This table contains 9 point defects in crystals that contain oxygen. Their distance to the site's neighbours, gap between filled and empty levels and change in volume per atom were not taken from experiment but calculated with r2SCAN+D3(BJ) in the unnamed plane-wave code.

\begin{tabular}{lrrrrr}
\hline
crystal & crystal structure & defect & mean distance to neighbours (Å) & gap between filled and empty levels (eV) & change in volume (\%) \\
\hline
CaV2O5 & Pmmn & 12.5\% Nb & 1.7780 & 0.00 & 1.30 \\
Ta2O5 & Cmmm & 10\% H & 1.9075 & 0.00 & -0.34 \\
Mg4CdO5 & I4/m & B-doped, cell of 40 atoms & 1.9969 & 0.00 & -0.47 \\
Mg3Nb6O11 & P-3m1 & Ti-doped, cell of 40 atoms & 2.0717 & 0.00 & -0.77 \\
K2TaSbO6 & Fm-3m & F-doped, cell of 40 atoms & 2.1183 & 0.00 & 2.45 \\
HgO & Pnma & Bi-doped, cell of 32 atoms & 2.2734 & 0.00 & -0.25 \\
TaGaO4 & P2/c & 6.25\% S & 2.2992 & 2.69 & 4.64 \\
MgSnO2 & Cm & F-doped, cell of 32 atoms & 2.3152 & 0.37 & 1.82 \\
CaSnO3 & R-3 & S-doped, cell of 40 atoms & 2.5065 & 3.29 & 2.68 \\
\hline
\end{tabular}

A tendency is seen for the change in volume per atom to be larger where the gap between filled and empty levels is larger. Against this tendency, the change in volume per atom of F-doped MgSnO2 (1.82 %) is smaller than that of F-doped K2TaSbO6 (2.45 %), even though the gap between filled and empty levels of F-doped MgSnO2 (0.37 eV) is larger than that of F-doped K2TaSbO6 (0.00 eV). The change in volume per atom ranges from -0.77 % for Ti-doped Mg3Nb6O11 to 4.64 % for TaGaO4 with 6.25% S.